## Density of states near the Fermi level, maximum zone-centre phonon frequency without LO shift and mean nearest-neighbour distance of crystals of space group I-4m2

Each row is one of 14 crystals of space group I-4m2. The columns give density of states near the Fermi level, maximum zone-centre phonon frequency without LO shift and mean nearest-neighbour distance. Every value was calculated with PBE, using the unnamed code.

\begin{tabular}{lrrr}
\hline
crystal & DOS within 0.2 eV of the Fermi level (states/eV per atom) & max. phonon at Γ, no LO shift (cm⁻¹) & mean nearest-neighbour distance (Å) \\
\hline
SnPb & 0.58 & 97.50 & 3.18 \\
Tl5BiSb4 & 0.20 & 129.32 & 2.95 \\
GaSn & 0.53 & 135.90 & 2.89 \\
GePb2 & 0.32 & 166.20 & 2.85 \\
ZnSn & 0.54 & 136.47 & 2.84 \\
LaSiGe & 0.44 & 356.80 & 2.71 \\
ZrNiRuSi2 & 0.49 & 508.40 & 2.46 \\
HfSi4Ge5 & 0.23 & 378.81 & 2.45 \\
LuMnCoSi2 & 0.96 & 394.01 & 2.44 \\
ZrZnAgC2 & 0.44 & 605.17 & 2.13 \\
WMoC & 0.42 & 742.47 & 2.08 \\
Ti2Mo2CN & 0.82 & 733.90 & 2.03 \\
Si3GeC2 & 0.20 & 711.49 & 2.00 \\
TiWO4 & 0.34 & 608.07 & 1.97 \\
\hline
\end{tabular}

The largest mean nearest-neighbour distance belongs to SnPb, at 3.18 Å. The smallest belongs to TiWO4, at 1.97 Å. Sorting by mean nearest-neighbour distance roughly reverses the order by maximum zone-centre phonon frequency without LO shift. The crystals with a larger mean nearest-neighbour distance mostly show a lower maximum zone-centre phonon frequency without LO shift. Not every pair fits. For WMoC, the mean nearest-neighbour distance is 2.08 Å, larger than the 1.97 Å of TiWO4. Its maximum zone-centre phonon frequency without LO shift of 742.47 cm⁻¹ is higher than the 608.07 cm⁻¹ of TiWO4.